# Table: band gap, electron affinity and ionisation energy, films with (11-20) faces

The table lists band gap, electron affinity and ionisation energy for 6 films with (11-20) faces, all calculated with HSE06@PBE in GPAW 26.7.0. All crystal structures had first been relaxed with PBE.

| crystal | crystal structure | film | band gap (eV) | electron affinity (eV) | ionisation energy (eV) |
|---|---|---|---|---|---|
| NaSbSeS(11-20) | R3m | 4.1 Å | 2.54 | 2.652 | 5.191 |
| ZnCdTe2(11-20) | R3m | 4.5 Å | 2.82 | 3.104 | 5.920 |
| GaInN2(11-20) | R3m | 10.2 Å | 1.40 | 4.653 | 6.058 |
| Cd2TeSe(11-20) | R3m | 4.5 Å | 2.61 | 3.476 | 6.082 |
| BP(11-20) | wurtzite | 8.0 Å | 1.92 | 4.207 | 6.126 |
| ZnO(11-20) | wurtzite | 8.2 Å | 2.95 | 4.628 | 7.574 |

Of all entries, ZnO(11-20) shows the highest ionisation energy (7.574 eV) and NaSbSeS(11-20) the lowest (5.191 eV). In crystals whose ionisation energy is higher, the electron affinity is mostly larger. Against the trend, BP(11-20) has an electron affinity of 4.207 eV, smaller than the 4.653 eV of GaInN2(11-20), even though its ionisation energy of 6.126 eV is higher than the 6.058 eV of GaInN2(11-20). For GaInN2(11-20) and Cd2TeSe(11-20) the ionisation energy is almost equal (6.058 eV, 6.082 eV), while the electron affinity is 4.653 eV for the first and 3.476 eV for the second.